For 12 crystals of space group P4/mmm, the densities of states near the Fermi level were calculated with PBE. The calculations were performed with SIESTA 5.4.2, and the results are collected in the table. Prior to these calculations, all structures had been relaxed with r2SCAN. The mean atomic mass is not a calculated quantity. It follows directly from the chemical formula.

| crystal | mean atomic mass (u) | DOS within 0.2 eV of the Fermi level (states/eV per atom) |
|---|---|---|
| Ba2VInO6 | 54 | 0.102 |
| TaPb2BiO6 | 90 | 0.161 |
| Sr2TiNbO6 | 41 | 0.194 |
| SrCaNb2O6 | 41 | 0.238 |
| MgCd4Ag5 | 101 | 0.250 |
| Al3Cu2Pt | 67 | 0.259 |
| SrNb2PbO6 | 58 | 0.307 |
| BaYCu2O5 | 48 | 0.451 |
| TiTaGe2 | 94 | 0.771 |
| Ta6PtRh | 173 | 0.822 |
| PtRhMo6 | 109 | 0.963 |
| Nb6PtRh | 107 | 0.976 |

Where the density of states near the Fermi level is higher, the mean atomic mass is mostly higher too. One deviation from the trend is found when BaYCu2O5 is compared with TaPb2BiO6: with a higher density of states near the Fermi level (0.451 states/eV per atom against 0.161 states/eV per atom), BaYCu2O5 nevertheless has a mean atomic mass that is lower (48 u against 90 u). Another deviation is observed for SrCaNb2O6 and Ba2VInO6. The higher density of states near the Fermi level is obtained for SrCaNb2O6 (0.238 states/eV per atom, against 0.102 states/eV per atom for Ba2VInO6), but the mean atomic mass of SrCaNb2O6, 41 u, is lower than the value of 54 u obtained for Ba2VInO6.